The table lists the Young's modulus and elastic constant C11 of 11 crystals that contain nickel, calculated with PET-MAD-S 1.6 in UPET. The formula alone determines the mean atomic mass given in the table.

| crystal | structure | mean atomic mass (u) | Young's modulus (GPa) | C11 (GPa) |
|---|---|---|---|---|
| Ni3Sn2P2 | R-3m | 67.92 | 95 | 135.69 |
| ZnNi | CsCl type | 62.04 | 107 | 155.60 |
| GaNi | CsCl type | 64.21 | 109 | 156.41 |
| ZrNi | CsCl type | 74.96 | 51 | 156.49 |
| AlNi | CsCl type | 42.84 | 189 | 185.20 |
| Ni2NF | P-4m2 | 37.60 | 127 | 225.43 |
| Ni2SO | P4/mmm | 41.36 | 144 | 230.48 |
| NiCu2O3 | P4_2/mmc | 38.96 | 97 | 242.76 |
| LiNiIO6 | P312 | 32.06 | 99 | 251.66 |
| Al2NiRu | Heusler | 53.43 | 277 | 297.22 |
| NiP2 | Pa-3 | 40.21 | 216 | 313.50 |

Where the mean atomic mass is higher, the elastic constant C11 is mostly lower. The tendency fails for Al2NiRu and Ni2NF. Although Al2NiRu has the higher mean atomic mass (53.43 u against 37.60 u), its elastic constant C11 is higher (297.22 GPa against 225.43 GPa). The highest elastic constant C11 in the table belongs to NiP2 (313.50 GPa), the lowest to Ni3Sn2P2 (135.69 GPa).